## Table: band gaps for crystals that contain magnesium

The table lists the band gaps of 11 crystals that contain magnesium, calculated with LDA in FLEUR. The structures used here were not relaxed with the same method. They had been relaxed with PBEsol first. The mean atomic mass is listed for reference. It was not computed. It is fixed by the formula.

| crystal | band gap (eV) | mean atomic mass (u) |
|---|---|---|
| KMgF3 (cubic perovskite) | 6.97 | 24.08 |
| MgZnF4 (I4_1md) | 4.53 | 27.61 |
| CaMgO2 (P4/mmm) | 3.24 | 24.10 |
| Mg3ZnO4 (C2/m) | 3.24 | 25.29 |
| MgZn3O4 (Amm2) | 1.16 | 35.56 |
| KNaMg2As2 (P4mm) | 0.86 | 43.42 |
| Mg3ZnSe4 (C2/m) | 0.73 | 56.77 |
| MgAg (CsCl type) | 0.00 | 66.09 |
| MgZn2Ag (Heusler) | 0.00 | 65.73 |
| MgCdNF (P3m1) | 0.00 | 42.43 |
| MgMn (CsCl type) | 0.00 | 39.62 |

Take KMgF3 and CaMgO2. By mean atomic mass they are almost twins, at 24.08 u and 24.10 u. By band gap they differ clearly, at 6.97 eV and 3.24 eV. A rough rule holds in this set. A higher mean atomic mass tends to come with a smaller band gap. Treat it as a tendency only.

Not every pair follows the trend. For Mg3ZnSe4 the mean atomic mass is 56.77 u and the band gap is 0.73 eV. For MgMn they are 39.62 u and 0.00 eV. So Mg3ZnSe4 has the higher mean atomic mass, but its band gap is larger. The mean band gap is 3.83 eV for the 3 crystals that contain fluorine. It is 1.15 eV for the others in the table.